Calculated maximum atomic spin moment, change in volume per atom and distance to the site's neighbours of magnesium-doped crystals

The following table summarises calculated maximum atomic spin moment, change in volume per atom and distance to the site's neighbours for 11 magnesium-doped crystals, obtained with PBEsol in the unnamed plane-wave code.

| crystal | crystal structure | defect | max. spin moment of an atom (μB) | change in volume (%) | mean distance to neighbours (Å) |
|---|---|---|---|---|---|
| Ni | fcc | Mg-doped, cell of 27 atoms | 0.666 | 1.5 | 2.4908 |
| LaLuY2O6 | P3m1 | Mg-doped, cell of 40 atoms | 0.159 | -0.3 | 2.4168 |
| MnB2 | P6/mmm | Mg-doped, cell of 24 atoms | 2.393 | 2.4 | 2.2887 |
| YAlGaInO6 | R3 | Mg-doped, cell of 40 atoms | 0.061 | -0.8 | 2.1588 |
| LuAlGa2O6 | R3 | Mg-doped, cell of 40 atoms | 0.071 | 1.8 | 2.0601 |
| MnCuO2 | C2/m | Mg-doped, cell of 36 atoms | 3.186 | -1.7 | 2.0371 |
| Mn3AgN | P-4m2 | Mg-doped, cell of 30 atoms | 2.508 | 1.2 | 2.0136 |
| Li6BrClO2 | P4/mmm | Mg-doped, cell of 30 atoms | 0.045 | 4.8 | 1.9762 |
| Zn3CoO4 | Pm | Mg-doped, cell of 32 atoms | 2.212 | 0.1 | 1.9701 |
| SiO2 | P3_221 | Mg-doped, cell of 27 atoms | 0.357 | 9.3 | 1.9136 |
| Ba2CuO2F | R-3m | Mg-doped, cell of 42 atoms | 0.040 | 0.7 | 1.8848 |

The maximum atomic spin moment ranges from 0.040 μB for Mg-doped Ba2CuO2F to 3.186 μB for Mg-doped MnCuO2. No clear relation between the distance to the site's neighbours and the maximum atomic spin moment is apparent in this table.

Comparing Mg-doped LuAlGa2O6 with Mg-doped MnCuO2 is instructive here: their distance to the site's neighbours differs only slightly, 2.0601 Å against 2.0371 Å, while their maximum atomic spin moment is clearly different, 0.071 μB against 3.186 μB. For the 3 crystals that contain manganese, the maximum atomic spin moment averages 2.696 μB. The remaining entries average 0.451 μB.